### Crystals of space group R-3m: calculated density and volume per atom

For 8 crystals of space group R-3m, the density and volume per atom were determined by calculation. The method was HISS and the code was the unnamed code. The mean atomic mass is not a calculated quantity but follows directly from the chemical formula.

```
crystal,mean atomic mass (u),density (g/cm³),volume per atom (Å³)
InSb,118.3,7.12,27.592
InAgSe2,95.2,7.01,22.540
InAuSe2,117.4,8.86,22.000
InCuSe2,84.1,6.84,20.398
Nb2Co3Mo,76.4,9.51,13.339
Cu5Pt3,112.9,14.08,13.316
AlGaAu2O4,69.3,10.07,11.434
NiO,37.3,6.87,9.022
```

Values of the volume per atom range from 9.022 Å³ for NiO to 27.592 Å³ for InSb. In broad terms, the mean atomic mass tends to be higher where the volume per atom is larger. One exception is InCuSe2 relative to Cu5Pt3. The volume per atom is 20.398 Å³ for InCuSe2 and 13.316 Å³ for Cu5Pt3, but the mean atomic mass of InCuSe2, 84.1 u, is lower than the 112.9 u of Cu5Pt3. The series InCuSe2 20.398 Å³, InAgSe2 22.540 Å³, InAuSe2 22.000 Å³ differs only in one element, taken from successive rows of the same group, yet shows no monotonic trend in the volume per atom. The 4 crystals that contain indium have a mean volume per atom of 23.133 Å³, compared with 11.778 Å³ for the remainder. Comparing Nb2Co3Mo with Cu5Pt3, the volume per atom is almost unchanged (13.339 Å³ and 13.316 Å³), yet the mean atomic mass separates them clearly, with 76.4 u and 112.9 u.